**On the elastic constant C44 and mean nearest-neighbour distance of crystals that contain sulfur**

For 15 crystals that contain sulfur, the table gives the elastic constant C44 and mean nearest-neighbour distance as calculated with MACE-MPA-0+D3(BJ) in MACE.

```json
[
  {"crystal": "Sb3AsTe5S", "structure": "R3m", "C44 (GPa)": 27, "mean nearest-neighbour distance (Å)": 2.9197},
  {"crystal": "Bi3SbS6", "structure": "R-3m", "C44 (GPa)": 16, "mean nearest-neighbour distance (Å)": 2.7316},
  {"crystal": "Sn4TeS7", "structure": "P3m1", "C44 (GPa)": 12, "mean nearest-neighbour distance (Å)": 2.6034},
  {"crystal": "Sn2SeS3", "structure": "P3m1", "C44 (GPa)": 10, "mean nearest-neighbour distance (Å)": 2.6016},
  {"crystal": "Hf3Se5S", "structure": "P31m", "C44 (GPa)": 14, "mean nearest-neighbour distance (Å)": 2.6005},
  {"crystal": "CdHg4S5", "structure": "I-4m2", "C44 (GPa)": 22, "mean nearest-neighbour distance (Å)": 2.5589},
  {"crystal": "Zn3Cd3Se5S", "structure": "P3m1", "C44 (GPa)": 12, "mean nearest-neighbour distance (Å)": 2.4887},
  {"crystal": "Al8Te3Se3S2", "structure": "P3m1", "C44 (GPa)": 10, "mean nearest-neighbour distance (Å)": 2.4874},
  {"crystal": "MgZnCd2S4", "structure": "P3m1", "C44 (GPa)": 12, "mean nearest-neighbour distance (Å)": 2.4358},
  {"crystal": "Zn3Hg3SeS5", "structure": "P3m1", "C44 (GPa)": 14, "mean nearest-neighbour distance (Å)": 2.4172},
  {"crystal": "ZrCdAu6S6", "structure": "R3", "C44 (GPa)": 16, "mean nearest-neighbour distance (Å)": 2.4041},
  {"crystal": "ZnHgS2", "structure": "R3m", "C44 (GPa)": 17, "mean nearest-neighbour distance (Å)": 2.3888},
  {"crystal": "Na3PS4", "structure": "I-43m", "C44 (GPa)": 5, "mean nearest-neighbour distance (Å)": 2.3460},
  {"crystal": "BeCdSeS", "structure": "P3m1", "C44 (GPa)": 19, "mean nearest-neighbour distance (Å)": 2.2375},
  {"crystal": "CuSiPS", "structure": "R3m", "C44 (GPa)": 28, "mean nearest-neighbour distance (Å)": 2.1739}
]
```

The mean nearest-neighbour distance ranges from 2.1739 Å for CuSiPS to 2.9197 Å for Sb3AsTe5S. No tendency connects the elastic constant C44 with the mean nearest-neighbour distance among these crystals.